### Calculated band gap, effective electron mass and volume per atom of crystals that contain tin

For this report I calculated the band gap, effective electron mass and volume per atom of 13 crystals that contain tin, using MS2 in VASP 6.6.1, and the results are gathered in the table below.

| crystal | band gap (eV) | electron mass (mₑ) | volume per atom (Å³) |
|---|---|---|---|
| HfSnO4 (I4_1/a) | 3.5 | 0.374 | 11.1 |
| WSnO5 (Cc) | 1.6 | 1.329 | 12.0 |
| TiSnPb2O6 (Fm-3m) | 2.7 | 0.275 | 12.7 |
| SnC (zinc blende) | 0.7 | 0.066 | 16.0 |
| Sn3N4 (P6_3/m) | 0.3 | 0.080 | 16.6 |
| Si3SnO8 (P3m1) | 3.5 | 0.806 | 19.3 |
| SnSiO4 (P6_3mc) | 3.3 | 0.492 | 22.3 |
| SnO2 (C222_1) | 2.5 | 0.457 | 22.5 |
| SnO2 (P6_222) | 2.3 | 0.354 | 22.7 |
| Si3Ge5Sn2 (I-4m2) | 0.4 | 0.228 | 24.0 |
| Si3GeSn2 (Imm2) | 0.6 | 0.198 | 25.2 |
| SnO2 (P6_3/mmc) | 1.9 | 0.254 | 29.0 |
| Cs2SnSe3 (C2/m) | 2.3 | 0.453 | 41.4 |

The mean band gap is 2.7 eV for the 8 crystals that contain oxygen and 0.9 eV for all the others. Crystals whose effective electron mass is larger mostly turn out to have a larger band gap as well. One exception concerns WSnO5 and HfSnO4. The effective electron mass is larger for WSnO5 (1.329 mₑ) than for HfSnO4 (0.374 mₑ), while the band gap of WSnO5, at 1.6 eV, is smaller than that of HfSnO4, at 3.5 eV.